# Young's modulus, elastic constant C33, elastic constant C11 and longitudinal speed of sound computed for crystals of four elements

For 7 crystals of four elements, the Young's modulus, elastic constant C33, elastic constant C11 and longitudinal speed of sound were calculated at the MACE-MPA-0 level using MACE. The results are collected in the following table.

| crystal | Young's modulus (GPa) | C33 (GPa) | C11 (GPa) | longitudinal speed of sound (km/s) |
|---|---|---|---|---|
| TiNb4CN4 (P3m1) | 319 | 638.4 | 545 | 8.112 |
| Ta3Nb2VN6 (P3) | 223 | 442.0 | 373 | 5.827 |
| InCuGe2O6 (R3) | 149 | 162.8 | 286 | 5.811 |
| TiVSiC (R3m) | 188 | 264.1 | 277 | 7.519 |
| SrNbRu2Si2 (P4mm) | 92 | 84.8 | 191 | 4.734 |
| Mg2ZnGeO4 (P4/mmm) | 134 | 173.0 | 190 | 6.529 |
| ZnPdRuPb (P4mm) | 75 | 120.2 | 145 | 3.525 |

A higher elastic constant C33 mostly goes with a higher Young's modulus in this table. The trend does not hold for every pair. Mg2ZnGeO4 has the higher elastic constant C33 (173.0 GPa against 162.8 GPa), yet its Young's modulus is lower than that of InCuGe2O6 (134 GPa against 149 GPa).